In the following table, 9 crystals of space group P-43m that contain arsenic are compared by their formation energy, isotopically pure lattice thermal conductivity at 300 K, heat capacity at 300 K and Debye temperature, each value calculated with PBEsol in VASP 6.6.1.

```
crystal   formation energy (eV/atom)  lattice thermal conductivity at 300 K, single isotopes (W/(m K))  isobaric heat capacity at 300 K (J/(K·mol of atoms))  elastic Debye temperature (K)
AlB3As4                       0.0833                                                            102.83                                                 19.18                            550
Al3BAs4                      -0.2001                                                             61.62                                                 21.38                            423
Ga4AsP3                      -0.3773                                                             45.51                                                 22.27                            404
GaAl3As4                     -0.4011                                                             39.11                                                 22.42                            366
Ga4As3P                      -0.3327                                                             33.91                                                 23.01                            354
Ga3AlAs4                     -0.3426                                                             29.83                                                 23.03                            342
Al3InAs4                     -0.3670                                                             24.04                                                 22.59                            331
Ga4SbAs3                     -0.2387                                                             23.64                                                 23.53                            306
In4AsP3                      -0.1974                                                             38.98                                                 22.98                            278
```

With 23.53 J/(K·mol of atoms), Ga4SbAs3 shows the highest heat capacity at 300 K of the set, whereas AlB3As4, at 19.18 J/(K·mol of atoms), shows the lowest heat capacity at 300 K. In most cases, a crystal with a higher heat capacity at 300 K has a lower isotopically pure lattice thermal conductivity at 300 K. For Ga4As3P and Al3InAs4 the tendency does not hold. With 23.01 J/(K·mol of atoms), the heat capacity at 300 K of Ga4As3P is higher than the 22.59 J/(K·mol of atoms) of Al3InAs4, yet its isotopically pure lattice thermal conductivity at 300 K, 33.91 W/(m K), is higher than 24.04 W/(m K). A mean heat capacity at 300 K of 22.85 J/(K·mol of atoms) is found for the 5 crystals that contain gallium, compared with 21.53 J/(K·mol of atoms) for the others.